Calculated with MACE-MPA-0 in MACE, the Young's modulus, transverse speed of sound, Poisson's ratio and longitudinal speed of sound of 8 crystals that contain gallium are collected in the table below.

| crystal | Young's modulus (GPa) | transverse speed of sound (km/s) | Poisson's ratio | longitudinal speed of sound (km/s) |
|---|---|---|---|---|
| GaAg2BiO4 (P-3m1) | 62.88 | 1.74 | 0.391 | 4.1 |
| Ga2Fe (P4/mmm) | 110.48 | 2.41 | 0.298 | 4.5 |
| YAl4Ga3N8 (Cm) | 195.06 | 4.08 | 0.300 | 7.6 |
| Al3Ga4As6P (I-4m2) | 92.61 | 2.88 | 0.292 | 5.3 |
| Al4GaSb2As3 (I-4m2) | 76.01 | 2.64 | 0.305 | 5.0 |
| GaAlAs2 (R3m) | 89.23 | 2.81 | 0.300 | 5.3 |
| YGaO3 (C2/m) | 138.62 | 3.27 | 0.316 | 6.3 |
| GaIn2Sb3 (P3m1) | 50.80 | 1.90 | 0.304 | 3.6 |

As a general tendency, a higher longitudinal speed of sound goes with a higher Young's modulus in this table. Against the tendency, GaAlAs2 shows a higher longitudinal speed of sound than Ga2Fe (5.3 km/s vs. 4.5 km/s), while its Young's modulus is lower (89.23 GPa vs. 110.48 GPa). Of all entries, YAl4Ga3N8 has the highest Young's modulus at 195.06 GPa, while GaIn2Sb3 has the lowest at 50.80 GPa. These results say nothing about whether each crystal can be made. Several of the candidates exist only on paper.